Crystals of space group P4/mmm, computed formation energy and elastic constant C33

For 15 crystals of space group P4/mmm, the formation energy and elastic constant C33 were calculated with PET-OMat-S using UPET. The results are collected in the following table.

\begin{tabular}{lrr}
\hline
crystal & formation energy (eV/atom) & C33 (GPa) \\
\hline
TaNbMo6 & 0.230 & 351.8 \\
ZrHfN2 & -1.809 & 503.5 \\
Zn4As2S & 0.021 & 119.7 \\
PtIrSi2 & -0.237 & 249.3 \\
CsZn4AsN2 & 0.054 & 71.6 \\
MnAl & -0.304 & 197.4 \\
Fe4CoPd5 & -0.035 & 222.1 \\
Ti2CrAl12Mo & -0.313 & 228.3 \\
TiAl5Rh & -0.557 & 206.9 \\
K2FeAgH6 & 0.011 & 37.1 \\
InCu2Sb & 0.222 & 84.5 \\
Li3Mn & 0.266 & 31.3 \\
Rh6SiGe & -0.286 & 287.3 \\
Mg2Mn2N & -0.004 & 121.6 \\
Zr2TiTaN4 & -1.552 & 535.1 \\
\hline
\end{tabular}

The highest formation energy in the table belongs to Li3Mn, at 0.266 eV/atom. The lowest belongs to ZrHfN2, at -1.809 eV/atom. In most cases, a crystal with a higher formation energy has a lower elastic constant C33. The tendency does not hold for TaNbMo6 and MnAl. Although the formation energy of TaNbMo6 is higher (0.230 eV/atom, compared with -0.304 eV/atom), its elastic constant C33 of 351.8 GPa is higher than the 197.4 GPa of MnAl. The mean formation energy is -0.828 eV/atom among the 4 crystals that contain nitrogen and -0.089 eV/atom among those that do not.

Whether each of these crystals can be made is not settled by such calculations, and several exist only on paper.